**Computed maximum shift of a host atom, outward shift of the neighbours and defect formation energy for point defects in crystals that contain platinum**

The following table contains calculated maximum shift of a host atom, outward shift of the neighbours and defect formation energy for 7 point defects in crystals that contain platinum. The calculations were done with PET-OMAD-S in UPET.

| crystal | crystal structure | defect | max. shift of a host atom (Å) | mean outward shift of neighbours (Å) | defect formation energy (eV) |
|---|---|---|---|---|---|
| Al2CuPt | P4/mmm | Pt-on-Cu antisite, cell of 32 atoms | 0.1 | 0.0 | -1.398 |
| CuPt | R-3m | Pt-on-Cu antisite, cell of 32 atoms | 0.1 | 0.0 | -0.010 |
| Pt5Rh3 | I4/mmm | Rh vacancy (next to 10 Pt and 2 Rh), cell of 31 atoms | 0.0 | 0.0 | 1.044 |
| PdPtSi2 | P2_1/m | Si vacancy (site 1 of 2), cell of 31 atoms | 0.1 | 0.0 | 1.086 |
| NaPt3B | P6/mmm | Na vacancy (14-fold site), cell of 29 atoms | 0.4 | 0.0 | 1.641 |
| ZrPtSi | Pnma | Pt vacancy, cell of 23 atoms | 0.1 | -0.1 | 3.102 |
| PdPtS4 | – | Pt vacancy, sheet, cell of 35 atoms | 1.4 | -0.4 | 4.276 |

In this set, the defect formation energy is highest for the Pt vacancy in PdPtS4 and lowest for the Pt-on-Cu antisite in Al2CuPt. Looking at the outward shifts of the neighbours and defect formation energies together, a larger outward shift of the neighbours is mostly accompanied by a lower defect formation energy.